Crystals that contain magnesium and their Young's modulus and elastic constant C44

The table lists the Young's modulus and elastic constant C44 of 14 crystals that contain magnesium. All values were calculated with PET-OMAD-S in UPET 0.3.1.

| crystal | Young's modulus (GPa) | C44 (GPa) |
|---|---|---|
| MgHg4Te4Se (R3m) | 29.0 | 8.8 |
| MgHg2N2 (P-3m1) | 112.2 | 53.3 |
| MgHfSb2 (R-3m) | 55.9 | 30.5 |
| MgO (P4_2/mnm) | 92.0 | 45.2 |
| LuMg6Sc (P-6m2) | 60.9 | 21.6 |
| MgZnSeS (P3m1) | 56.8 | 17.2 |
| Mg2CdSbCl3 (P4/mmm) | 67.3 | 23.2 |
| MgAuPd6 (P4/mmm) | 128.9 | 76.6 |
| MgW2 (cubic Laves) | 219.0 | 99.3 |
| La6MgGa (P4/mmm) | 34.0 | 13.9 |
| MgAgPdSn (F-43m) | 69.7 | 53.9 |
| Mg2GaAgTe4 (I-42m) | 38.9 | 18.3 |
| MgTi3B8 (P6/mmm) | 483.3 | 203.1 |
| Na2Mg5Sn3 (I4/mmm) | 29.3 | 10.8 |

There is a trend between the elastic constant C44 and the Young's modulus. Crystals with a higher elastic constant C44 mostly show a higher Young's modulus. MgHfSb2 and LuMg6Sc go against this trend. MgHfSb2 has the higher elastic constant C44 of the two, 30.5 GPa against 21.6 GPa. Yet its Young's modulus is lower: 55.9 GPa against 60.9 GPa. The elastic constant C44 ranges from 8.8 GPa for MgHg4Te4Se to 203.1 GPa for MgTi3B8.

Whether every crystal here can be made is not shown by these calculations. Some have only been described on paper.